**Calculated work function and mean nearest-neighbour distance of films with (110) faces that contain iridium**

We report calculated work function and mean nearest-neighbour distance for 8 films with (110) faces that contain iridium. Calculations used r2SCAN in the unnamed plane-wave code.

```
crystal        crystal structure                    film  work function (eV)  mean nearest-neighbour distance (Å)
IrO2(110)               I4_1/amd                   6.8 Å               5.809                                 1.92
IrSnSe(110)               P2_1/c                   8.6 Å               5.195                                 2.48
Sc2PtIr(110)              P4/mmm                   9.1 Å               3.997                                 2.73
Al2CoIr(110)             Heusler                   4.1 Å               4.892                                 2.50
In2Ir(110)          antifluorite                  11.2 Å               4.385                                 2.71
TiNbIrRu(110)                  –  9 Å, Ir at the surface               4.325                                 2.63
TiAlCoIr(110)                  –  8 Å, Ti at the surface               4.725                                 2.50
Al2CuIr(110)                Cmme                  10.8 Å               4.795                                 2.51
```

The data show a general trend of work function falling with increasing mean nearest-neighbour distance. In2Ir(110) deviates from this trend: its mean nearest-neighbour distance (2.71 Å) exceeds that of TiNbIrRu(110) (2.63 Å), yet its work function (4.385 eV) is larger than that of TiNbIrRu(110) (4.325 eV). The largest work function is found for IrO2(110), the smallest work function for Sc2PtIr(110).